# Crystals of space group Cmmm that contain oxygen: density, density of states near the Fermi level and mean nearest-neighbour distance

Below are 9 crystals of space group Cmmm that contain oxygen. Their density, density of states near the Fermi level and mean nearest-neighbour distance were calculated using PBEsol as implemented in VASP. Note on the columns: the mean atomic mass is taken from the formula, not calculated.

| crystal | density (g/cm³) | DOS within 0.2 eV of the Fermi level (states/eV per atom) | mean atomic mass (u) | mean nearest-neighbour distance (Å) |
|---|---|---|---|---|
| TiNbO4 | 5.144 | 0.573 | 34 | 1.98 |
| NbCoO4 | 5.952 | 0.373 | 36 | 1.91 |
| RbNb2O5 | 5.798 | 0.209 | 44 | 2.10 |
| BaNi3O4 | 5.486 | 0.669 | 47 | 1.97 |
| V2GeO | 6.484 | 0.734 | 48 | 2.12 |
| TaMoO4 | 8.342 | 0.534 | 57 | 2.00 |
| In4TeSeO4 | 7.261 | 0.217 | 73 | 2.39 |
| IrWO4 | 11.080 | 0.269 | 73 | 1.97 |
| Pt2PbO3 | 11.831 | 0.476 | 108 | 2.12 |

The mean atomic mass generally follows the density: where one is higher, the other is usually higher. Compare NbCoO4 and BaNi3O4: 5.952 g/cm³ against 5.486 g/cm³ for the density, but 36 u against 47 u for the mean atomic mass, so the mean atomic mass of NbCoO4 is lower despite its higher density. BaNi3O4 has heavier atoms than NbCoO4, but at 14.3 Å³ per atom against 10.0 Å³ they are spread out enough to make it the less dense crystal. Averaged over the 3 crystals that contain niobium, the density is 5.631 g/cm³. For the others it is 8.414 g/cm³. At the top end, Pt2PbO3 reaches a density of 11.831 g/cm³, and at the bottom end TiNbO4 has 5.144 g/cm³.